## Calculation of band gap, electron affinity and surface energy for films with (10-10) faces

For 7 films with (10-10) faces, the band gap, electron affinity and surface energy were calculated with LDA using SIESTA, and the values are given below.

| crystal | crystal structure | film | band gap (eV) | electron affinity (eV) | surface energy (J/m²) |
|---|---|---|---|---|---|
| InP(10-10) | wurtzite | 14.6 Å | 1.0 | 4.26 | 0.7 |
| ZnO(10-10) | wurtzite | 11.2 Å | 1.1 | 5.04 | 1.4 |
| AlP(10-10) | wurtzite | 13.4 Å | 1.6 | 4.02 | 1.0 |
| MgZnSe2(10-10) | P6_3mc | 7.2 Å | 2.0 | 4.06 | 0.6 |
| Al2S3(10-10) | R-3c | 7.0 Å | 2.0 | 4.10 | 0.8 |
| CaMgS2(10-10) | R-3m | 4.5 Å | 2.3 | 2.73 | 1.0 |
| K2BrCl(10-10) | R-3m | 7.6 Å | 2.8 | 2.12 | 0.4 |

Crystals with a larger band gap tend to have a smaller electron affinity. One exception is given by Al2S3(10-10), whose band gap (2.0 eV) is larger than that of AlP(10-10) (1.6 eV) while its electron affinity (4.10 eV) is larger than that of AlP(10-10) (4.02 eV). Of all entries, ZnO(10-10) has the largest electron affinity, at 5.04 eV, while K2BrCl(10-10) has the smallest, at 2.12 eV.